We calculate mean nearest-neighbour distance and effective hole mass for 16 crystals of four elements with PBEsol, using the unnamed plane-wave code, and list them below.

| crystal | structure | mean nearest-neighbour distance (Å) | hole mass (mₑ) |
|---|---|---|---|
| MgCd3HgSe5 | Cm | 2.6090 | 0.14 |
| Al2CuAgTe4 | I-42m | 2.5904 | 0.20 |
| Cu6Hg3As4S12 | R3 | 2.2990 | 0.21 |
| GaCuSeS | Cc | 2.3007 | 0.23 |
| ZnBe2Cd3Te6 | P1 | 2.5419 | 0.23 |
| Mg2ZnCd3Te6 | P31m | 2.7307 | 0.27 |
| ZnCd3SeS3 | Imm2 | 2.4244 | 0.29 |
| ZrTiPb2O6 | P4/mcc | 2.1171 | 0.46 |
| Mg2Zn2CdS5 | I-4m2 | 2.3857 | 0.55 |
| La3Gd3Ga2O10 | Fmm2 | 2.1553 | 1.03 |
| Y2GaInO6 | P-6m2 | 2.0577 | 1.15 |
| La2ScInO6 | P2_1/c | 2.1536 | 1.15 |
| BaCaTi2O6 | Pm | 2.0167 | 1.23 |
| Sr2CaMgF8 | I4/mmm | 2.2933 | 2.21 |
| Sr2MnSnO6 | P-3m1 | 2.0529 | 2.88 |
| HfSiSn2O8 | P3m1 | 1.7884 | 3.28 |

As a rule, where the effective hole mass is larger, the mean nearest-neighbour distance is smaller. Not every pair follows the rule. The effective hole mass of Mg2ZnCd3Te6 is larger than that of Cu6Hg3As4S12, 0.27 mₑ against 0.21 mₑ, yet its mean nearest-neighbour distance, 2.7307 Å, is larger than that of Cu6Hg3As4S12, 2.2990 Å. Compare also Sr2CaMgF8 with ZrTiPb2O6: the larger effective hole mass belongs to Sr2CaMgF8 at 2.21 mₑ, against 0.46 mₑ for ZrTiPb2O6, yet Sr2CaMgF8 has the larger mean nearest-neighbour distance, 2.2933 Å against 2.1171 Å. The mean nearest-neighbour distance ranges from 1.7884 Å for HfSiSn2O8 to 2.7307 Å for Mg2ZnCd3Te6. Whether every crystal listed can be made remains open, since calculations of this kind do not show it. Some exist only on paper.